We calculated the refractive index, band gap and minimum optical phonon frequency of 11 crystals of two elements with LDA, using VASP, and collected the results in the table below.

```
crystal          long-wavelength refractive index  band gap (eV)  min. optical phonon at Γ (cm⁻¹)
TiO2 (P4_2/nmc)                              2.87           2.32                           -117.9
MgC2 (rutile)                                2.07           2.24                           -109.9
HfO2 (P3_121)                                1.65           4.35                             23.1
Ta2O5 (Cmmm)                                 2.35           2.07                             23.8
SiO2 (P4_12_12)                              1.52           5.51                             45.5
HfO2 (rutile)                                2.18           3.87                             97.8
MgO (P4_2/mnm)                               1.70           3.53                            103.7
ZrO2 (rutile)                                2.27           3.58                            106.3
HfO2 (I4_1/amd)                              2.04           4.34                            117.3
ZrO2 (Pca2_1)                                2.35           3.86                            129.3
Li3N (P6_3/mmc)                              2.31           1.16                            243.6
```

Crystals with a larger band gap tend to have a lower refractive index. The tendency does not hold for ZrO2 (Pca2_1) and MgC2. With 3.86 eV, ZrO2 (Pca2_1) has a larger band gap than MgC2 (2.24 eV), while its refractive index, 2.35, is higher than that of MgC2 (2.07). Compare MgO and ZrO2 (rutile). Their band gap is nearly equal, 3.53 eV and 3.58 eV, while their refractive index clearly differs, 1.70 and 2.27. The table lists imaginary frequencies as negative numbers. A structure with one of them is not stable in this form.